We calculated the density and formation energy of 14 crystals of space group I4_1/amd with PET-MAD-S 1.6, using UPET 0.3.1, and the results are collected in the following table.

\begin{tabular}{lrr}
\hline
crystal & density (g/cm³) & formation energy (eV/atom) \\
\hline
BaLi4P2 & 2.1 & -0.82 \\
MgZnCl4 & 3.1 & -1.34 \\
MgZnF4 & 4.5 & -3.09 \\
V2N & 6.1 & -1.04 \\
ZrNbN2 & 7.7 & -1.53 \\
CaGa2 & 4.4 & -0.57 \\
MgZnI4 & 4.9 & -0.50 \\
NaAuS2 & 6.0 & -0.47 \\
ScAgSe2 & 5.8 & -1.25 \\
ScAuSe2 & 7.4 & -1.06 \\
ScAlN2 & 4.2 & -1.75 \\
LiSbS2 & 4.0 & -0.77 \\
ScCuSe2 & 5.5 & -1.16 \\
MoB & 8.6 & -0.53 \\
\hline
\end{tabular}

We find no systematic dependence of the formation energy on the density among these crystals. The density ranges from 2.1 g/cm³ for BaLi4P2 to 8.6 g/cm³ for MoB.